Calculated Fermi velocity, phonon-limited resistivity at 300 K and product of resistivity and mean free path for crystals of space group Pmm2

For 8 crystals of space group Pmm2, we calculated the Fermi velocity, phonon-limited resistivity at 300 K and product of resistivity and mean free path with r2SCAN, using the unnamed plane-wave code, and collect the results here.

| crystal | mean Fermi velocity (×10⁵ m/s) | resistivity from phonons at 300 K (μΩ cm) | resistivity × mean free path (×10⁻¹⁶ Ω m²) |
|---|---|---|---|
| Au3Pd | 9.44 | 3.4 | 10.5 |
| AgAu3 | 11.88 | 3.6 | 9.3 |
| CuAu3 | 11.52 | 4.9 | 8.6 |
| Ni2SiGe | 6.12 | 10.3 | 13.0 |
| InAu3 | 12.34 | 12.8 | 10.8 |
| NiPtMo2 | 3.54 | 20.4 | 9.1 |
| CuPtMo2 | 4.09 | 21.3 | 11.4 |
| TiTaCN | 2.81 | 83.7 | 11.4 |

The highest phonon-limited resistivity at 300 K in the table belongs to TiTaCN (83.7 μΩ cm), the lowest to Au3Pd (3.4 μΩ cm). On the whole, entries whose phonon-limited resistivity at 300 K is higher show a lower Fermi velocity. Despite a phonon-limited resistivity at 300 K of 12.8 μΩ cm, higher than the 3.4 μΩ cm of Au3Pd, InAu3 has a Fermi velocity of 12.34 ×10⁵ m/s, which is higher than the 9.44 ×10⁵ m/s of Au3Pd. For the 4 crystals that contain gold, the mean phonon-limited resistivity at 300 K is 6.2 μΩ cm, compared with 33.9 μΩ cm for all other entries.